Results for point defects in crystals that contain zinc: defect formation energy, outward shift of the neighbours and maximum shift of a host atom

The table lists the defect formation energy, outward shift of the neighbours and maximum shift of a host atom of 10 point defects in crystals that contain zinc, which we calculate with PBE in the unnamed code.

| crystal | crystal structure | defect | defect formation energy (eV) | mean outward shift of neighbours (Å) | max. shift of a host atom (Å) |
|---|---|---|---|---|---|
| MgZnCdTe3 | P3m1 | Zn-on-Cd antisite, cell of 24 atoms | 0.00 | -0.14 | 0.1 |
| CaZn4CdGe2 | R-3m | Zn-on-Ge antisite, cell of 32 atoms | 0.16 | 0.12 | 0.4 |
| Li2Zn2GaSb | Pm | Ga-on-Sb antisite (next to 6 Li and 5 Zn), cell of 36 atoms | 0.42 | -0.15 | 0.6 |
| Zn2GeSnO6 | R3 | Ge-on-Zn antisite (site 2 of 2), cell of 40 atoms | 2.03 | 0.13 | 0.1 |
| Zn3Cd2PbSe6 | Cm | Cd vacancy (site 2 of 2), cell of 35 atoms | 2.14 | -0.40 | 1.2 |
| CeZnAgAs2 | P3m1 | Ag-on-As antisite (4-fold site), cell of 30 atoms | 2.47 | 0.02 | 0.2 |
| V2ZnO6 | C2 | O vacancy (site 3 of 3), cell of 35 atoms | 3.85 | 0.36 | 1.1 |
| MgZn3Cd2O6 | Cm | Cd vacancy (site 2 of 2), cell of 35 atoms | 4.50 | 0.08 | 0.2 |
| MgZn4CdO6 | Cm | Zn vacancy (site 3 of 4), cell of 35 atoms | 5.39 | 0.26 | 0.4 |
| MgZn3O4 | P3m1 | Zn vacancy (site 1 of 3), cell of 31 atoms | 5.42 | 0.18 | 0.2 |

For these crystals, knowing the maximum shift of a host atom tells us little about the defect formation energy. The mean maximum shift of a host atom is 0.2 Å among the 4 crystals that contain magnesium and 0.6 Å among the others.